Values of band gaps in crystals of space group P4/nmm that contain fluorine

For 6 crystals of space group P4/nmm that contain fluorine, we calculated the band gaps with WC, using FLEUR. The results are collected in the table below. We used structures that had previously been relaxed with PBE. We include the mean atomic mass for reference. It is obtained from the formula, not computed.

```
crystal,band gap (eV),mean atomic mass (u)
SrClF,5.778,47.36
CaClF,5.557,31.51
BaClF,5.303,63.93
SrBrF,4.795,62.17
SrIF,4.199,77.84
PbClF,3.317,87.22
```

- The mean atomic mass and the band gap largely run against each other here: a higher mean atomic mass usually comes with a smaller band gap.
- Compare SrClF and CaClF. SrClF has the higher mean atomic mass, 47.36 u against 31.51 u, yet the band gap of SrClF, at 5.778 eV, is larger than the 5.557 eV of CaClF.
- In the series SrClF 5.778 eV, SrBrF 4.795 eV, SrIF 4.199 eV, where only one element changes down its group, the band gap decreases step by step.

Compared with measurements, band gaps from WC are usually on the small side.